For this comparison I took 13 crystals of space group Fm-3m and calculated their minimum direct gaps with r2SCAN, using Quantum ESPRESSO. The atomic positions and cells had been relaxed with PBE before I ran these calculations. The mean atomic mass in the table follows from the formula alone, not from any calculation.

```
crystal	minimum direct gap (eV)	mean atomic mass (u)
K2PdCl6	1.39	44.1
Li6CdCl8	4.69	29.2
Cs2LiLaBr6	4.66	89.1
Cs2NiF6	2.09	48.7
Cs2PdCl6	1.65	65.0
Li6HgCl8	2.80	35.1
HfZnF6	7.52	44.7
Ba2ZrTiO6	2.83	51.0
Na2YAuCl6	2.72	54.5
Na2NiF6	1.85	24.3
Cs2LiLaI6	3.69	117.3
Rb2PdCl6	1.50	54.5
Na2YAuF6	1.42	44.6
```

Here the minimum direct gap and the mean atomic mass appear to go their own ways. HfZnF6 has the largest minimum direct gap here (7.52 eV), while K2PdCl6 sits at the other end with 1.39 eV. Li6CdCl8 and Cs2LiLaBr6 have almost the same minimum direct gap, 4.69 eV and 4.66 eV, but clearly different mean atomic masses: 29.2 u and 89.1 u.